## Crystals of space group C222_1 and their lattice parameter a, formation energy and density

For 6 crystals of space group C222_1, the lattice parameter a, formation energy and density were calculated with PBEsol, using SIESTA 5.4.2. The results are given in the following table.

```
crystal	a (Å)	formation energy (eV/atom)	density (g/cm³)
Li2AlGaO4	7.3770	-2.408	3.3
GePb3C2	5.7421	1.202	8.7
AlGaInAs3	5.8269	-0.314	4.9
SnPb3C2	5.9731	1.250	8.6
Ba2Si3Ge	6.5647	-0.515	4.7
In3SbP2	6.1344	-0.134	5.1
```

On the whole, the lattice parameter a decreased as the density increased, so that crystals with a higher density mostly had a smaller lattice parameter a. An exception to this tendency was SnPb3C2: its density was higher than that of AlGaInAs3 (8.6 g/cm³ against 4.9 g/cm³), yet its lattice parameter a was larger (5.9731 Å against 5.8269 Å).